Crystals of two elements: minimum direct gaps

This table gives calculated minimum direct gaps for 17 crystals of two elements. The calculations used PW91 and were run in FLEUR MaX-R8.1. The structures come from an earlier relaxation with PBEsol. Mean atomic masses were taken from the formulas rather than calculated.

| crystal | structure | minimum direct gap (eV) | mean atomic mass (u) |
|---|---|---|---|
| CaF2 | fluorite | 7.709 | 26.0 |
| SiO2 | I4_1/amd | 6.820 | 20.0 |
| CO2 | P4_12_12 | 6.800 | 14.7 |
| KF | rock salt | 6.361 | 29.0 |
| SiO2 | I-42d | 5.864 | 20.0 |
| PbF2 | fluorite | 4.580 | 81.7 |
| Be2C | antifluorite | 4.182 | 10.0 |
| CaTe | rock salt | 2.572 | 83.8 |
| AlP | wurtzite | 2.426 | 29.0 |
| AlAs | wurtzite | 1.778 | 51.0 |
| AlSb | wurtzite | 1.008 | 74.4 |
| Na2O | Pn-3m | 0.714 | 20.7 |
| CdTe | zinc blende | 0.696 | 120.0 |
| Si7Ge | P-4m2 | 0.689 | 33.7 |
| SiGe | P-3m1 | 0.634 | 50.4 |
| RuSe2 | Pa-3 | 0.570 | 86.3 |
| GeTe | rock salt | 0.202 | 100.1 |

Where the mean atomic mass is higher, the minimum direct gap is usually smaller. PbF2 and Na2O go against this. PbF2 has the higher mean atomic mass (81.7 u against 20.7 u), yet its minimum direct gap is larger (4.580 eV against 0.714 eV). The 3 crystals that contain fluorine have a mean minimum direct gap of 6.217 eV, the rest one of 2.497 eV.